This memo covers 6 crystals that contain indium. Their densities of states near the Fermi level come from PBE calculations run in PySCF 2.15.1 and are given in the table that follows. Before these calculations, all structures had been relaxed with PBEsol. Unlike the other columns, the mean atomic mass needs no calculation, since the formula alone determines it.

```
crystal             mean atomic mass (u)  DOS within 0.2 eV of the Fermi level (states/eV per atom)
In2Ag3Au (P-6m2)                   125.0                                                       0.23
GaIn2SbN2 (P3m1)                    74.9                                                       0.21
InBi (P4/nmm)                      161.9                                                       0.27
In2SbP (R3m)                        95.6                                                       0.05
InPt3 (Cu3Au type)                 175.0                                                       0.74
InSb (Imm2)                        118.3                                                       0.40
```

Sorting by density of states near the Fermi level and by mean atomic mass gives broadly similar orders, since crystals with a higher density of states near the Fermi level tend to have a higher mean atomic mass. When GaIn2SbN2 and In2SbP are compared, the tendency is reversed: GaIn2SbN2 has the higher density of states near the Fermi level, 0.21 states/eV per atom against 0.05 states/eV per atom, yet its mean atomic mass is lower, 74.9 u against 95.6 u.